## A comparison of distance to the site's neighbours and change in volume per atom among point defects in crystals that contain aluminium

This screening covered 9 point defects in crystals that contain aluminium. Their distance to the site's neighbours and change in volume per atom were computed with SevenNet-0 in SevenNet 0.13.0 and are collected in the table.

```
crystal,crystal structure,defect,mean distance to neighbours (Å),change in volume (%)
BaAlSiH,P3m1,"25% P, +0.5% biaxial strain in the (0001) plane",2.504,-1.6
AlIn2P3,P3m1,"S-doped, cell of 24 atoms",2.545,-0.4
AlCo,CsCl type,"Ir-doped, cell of 32 atoms",2.534,1.4
Mn2Al5,P4/mbm,25% Zn,2.787,4.8
AlFe3,Fm-3m,12.5% Sn,2.632,2.4
Mn3AlN,Pm-3m,25% C,1.934,1.3
AlIn2Sb3,I-4m2,"Te-doped, cell of 30 atoms",2.961,0.7
YAlO3,R32,4.17% N,2.075,0.7
Al3InN4,Pm-3m,12.5% C,2.158,2.1
```

The distance to the site's neighbours ranges from 1.934 Å for Mn3AlN with 25% C to 2.961 Å for Te-doped AlIn2Sb3. We see no consistent pattern linking distance to the site's neighbours to change in volume per atom among these crystals. BaAlSiH with 25% P and Ir-doped AlCo have nearly the same distance to the site's neighbours (2.504 Å and 2.534 Å), but their change in volume per atom differs clearly: -1.6 % against 1.4 %.